## Mean nearest-neighbour distance and density of states near the Fermi level computed for a set of films with (10-10) faces that contain nitrogen

Below are calculated mean nearest-neighbour distance and density of states near the Fermi level for 9 films with (10-10) faces that contain nitrogen. The method throughout is PBEsol, and the code is VASP 6.6.1.

<table>
<tr><th>crystal</th><th>crystal structure</th><th>film</th><th>mean nearest-neighbour distance (Å)</th><th>DOS within 0.2 eV of the Fermi level (states/eV per atom)</th></tr>
<tr><td>HfTi2CN2(10-10)</td><td>P-3m1</td><td>5.4 Å</td><td>1.9593</td><td>0.5</td></tr>
<tr><td>Zr3AsN2(10-10)</td><td>–</td><td>8 Å, As at the surface</td><td>2.3397</td><td>0.5</td></tr>
<tr><td>HfTiN2(10-10)</td><td>P-3m1</td><td>5.3 Å</td><td>2.0779</td><td>0.3</td></tr>
<tr><td>HfNb2CN2(10-10)</td><td>P-3m1</td><td>10.9 Å</td><td>2.1008</td><td>0.4</td></tr>
<tr><td>ZrHfN2(10-10)</td><td>R-3m</td><td>3.7 Å</td><td>2.1272</td><td>0.5</td></tr>
<tr><td>Zr2HfN3(10-10)</td><td>P-3m1</td><td>8.3 Å</td><td>2.1397</td><td>0.5</td></tr>
<tr><td>Ta6Nb3C2N7(10-10)</td><td>–</td><td>14 Å, C at the surface</td><td>2.0562</td><td>0.3</td></tr>
<tr><td>Ta2NbN3(10-10)</td><td>P-62m</td><td>4.5 Å</td><td>2.0030</td><td>1.0</td></tr>
<tr><td>ZrN(10-10)</td><td>NiAs type</td><td>8.2 Å</td><td>2.2242</td><td>0.4</td></tr>
</table>

Knowing the mean nearest-neighbour distance of a crystal here does not tell you much about its density of states near the Fermi level. Of all the entries, Zr3AsN2(10-10) has the largest mean nearest-neighbour distance, at 2.3397 Å, and HfTi2CN2(10-10) has the smallest, at 1.9593 Å.